**Calculated density and volume per atom for crystals of space group P4/mmm**

The table lists density and volume per atom for 9 crystals of space group P4/mmm, calculated with PBEsol in Quantum ESPRESSO. The mean atomic mass is fixed by the formula and is not a result of the runs.

| crystal | mean atomic mass (u) | density (g/cm³) | volume per atom (Å³) |
|---|---|---|---|
| BaSiB12 | 21 | 3.350 | 10.4 |
| ZrAlC2 | 36 | 5.135 | 11.5 |
| MnNi6Pt5 | 115 | 15.146 | 12.6 |
| Al3Ni2Ag | 51 | 6.469 | 13.1 |
| Ta2CuRu | 132 | 14.572 | 15.0 |
| ZrHgSeO2 | 81 | 7.267 | 18.4 |
| NiHg2 | 153 | 13.466 | 18.9 |
| AgPb | 158 | 11.466 | 22.8 |
| La2PS | 85 | 5.531 | 25.6 |

Of all entries, La2PS has the largest volume per atom, 25.6 Å³, and BaSiB12 the smallest volume per atom, 10.4 Å³. Crystals with a higher mean atomic mass mostly have a larger volume per atom, with some exceptions. One exception: the mean atomic mass of MnNi6Pt5 is higher than that of ZrHgSeO2, 115 u against 81 u, yet its volume per atom, 12.6 Å³, is smaller than 18.4 Å³. Likewise, Ta2CuRu has a higher mean atomic mass than La2PS (132 u vs. 85 u) but a smaller volume per atom (15.0 Å³ vs. 25.6 Å³).